### Density and volume per atom for a set of crystals of space group P6/mmm

For this exercise I calculated the density and volume per atom of 9 crystals of space group P6/mmm with r2SCAN, running VASP, and collected the results in the table below. The formula alone fixes the mean atomic mass, so this column does not depend on the calculations.

| crystal | density (g/cm³) | mean atomic mass (u) | volume per atom (Å³) |
|---|---|---|---|
| CaAl2 | 2.275 | 31.35 | 22.880 |
| WS3 | 4.214 | 70.00 | 27.586 |
| VP2 | 4.851 | 37.63 | 12.881 |
| CaZn3Cu2 | 6.213 | 60.55 | 16.183 |
| ZrCo6Si6 | 6.651 | 47.18 | 11.779 |
| ScCo3B2 | 6.707 | 40.56 | 10.043 |
| YCu5 | 7.714 | 67.77 | 14.588 |
| HfSi2 | 8.059 | 78.22 | 16.117 |
| LaAu2 | 12.134 | 177.62 | 24.305 |

Crystals with a higher density mostly have a higher mean atomic mass as well. Compare ScCo3B2 with WS3: with density values of 6.707 g/cm³ and 4.214 g/cm³, the density of ScCo3B2 is higher. Its mean atomic mass, however, is lower, at 40.56 u against 70.00 u. Although the atoms of WS3 are heavier, it is the less dense of the two. Its volume per atom is 27.586 Å³, compared with 10.043 Å³ for ScCo3B2, and that extra room is the whole reason. The density ranges from 2.275 g/cm³ for CaAl2 up to 12.134 g/cm³ for LaAu2.